Quantum ESPRESSO 7.5 calculations at the AM05 level gave the mean nearest-neighbour distance and density of 15 crystals that contain cobalt shown in the table. The mean atomic mass given in the table is obtained from the formula, not from the calculations.

| crystal | mean nearest-neighbour distance (Å) | mean atomic mass (u) | density (g/cm³) |
|---|---|---|---|
| Al3CoRu2 (P-3m1) | 2.510 | 57.00 | 7.530 |
| LaCoO3 (R-3c) | 2.012 | 49.17 | 7.545 |
| Co4Si3Ge (R3) | 2.306 | 49.08 | 7.572 |
| FeCo3 (Cu3Au type) | 2.463 | 58.16 | 9.145 |
| AlCo (CsCl type) | 2.441 | 42.96 | 6.367 |
| FeCo (CsCl type) | 2.419 | 57.39 | 8.749 |
| CoRuSi2 (P4/mmm) | 2.428 | 54.04 | 7.917 |
| Al3Co2Ru (P-3m1) | 2.456 | 49.98 | 6.978 |
| CoPt (CsCl type) | 2.565 | 127.01 | 16.233 |
| ZrCoBi (half-Heusler) | 2.655 | 119.71 | 10.354 |
| TiAlFeCo (F-43m) | 2.481 | 47.41 | 6.694 |
| TiCo (CsCl type) | 2.537 | 53.40 | 7.053 |
| Fe2CoPd (P4/mmm) | 2.562 | 69.26 | 9.537 |
| ZrCoSb (half-Heusler) | 2.603 | 90.64 | 8.311 |
| YCoO3 (R-3c) | 1.959 | 39.17 | 6.533 |

For most crystals in the table, a larger mean nearest-neighbour distance corresponds to a higher mean atomic mass. The trend is broken by TiAlFeCo and FeCo. With 2.481 Å, TiAlFeCo has a larger mean nearest-neighbour distance than FeCo with 2.419 Å, but the mean atomic mass of TiAlFeCo (47.41 u) is lower than that of FeCo (57.39 u). For CoPt and Fe2CoPd, the mean nearest-neighbour distance is nearly the same (2.565 Å, 2.562 Å), whereas the mean atomic mass is 127.01 u for CoPt and 69.26 u for Fe2CoPd.